### Table of ionisation energy and electron affinity for films with (010) faces

This report covers 7 films with (010) faces. Their ionisation energy and electron affinity were obtained from PBE calculations carried out with Quantum ESPRESSO 7.5. Before these calculations, the structures had already been relaxed with PBEsol.

```
crystal        crystal structure    film  ionisation energy (eV)  electron affinity (eV)
YSc2N3(010)                 Immm   9.3 Å                    3.29                   3.183
HfTiRuN3(010)               Imm2   8.3 Å                    3.60                   3.514
ZrS2(010)                 P2_1/c  12.7 Å                    4.13                   3.362
Ge2TeS(010)                   Cm  17.9 Å                    4.62                   4.033
Nb2AsP(010)                 Imm2   3.4 Å                    4.85                   4.787
SnS(010)                    Pnma   8.1 Å                    5.10                   3.980
TiO2(010)                   Pbcn  11.0 Å                    7.12                   4.408
```

Most crystals with a larger electron affinity also show a higher ionisation energy, but this holds as a tendency rather than a rule. An example that breaks the trend is HfTiRuN3(010), which has a larger electron affinity than ZrS2(010) (3.514 eV and 3.362 eV) but an ionisation energy that is lower (3.60 eV and 4.13 eV).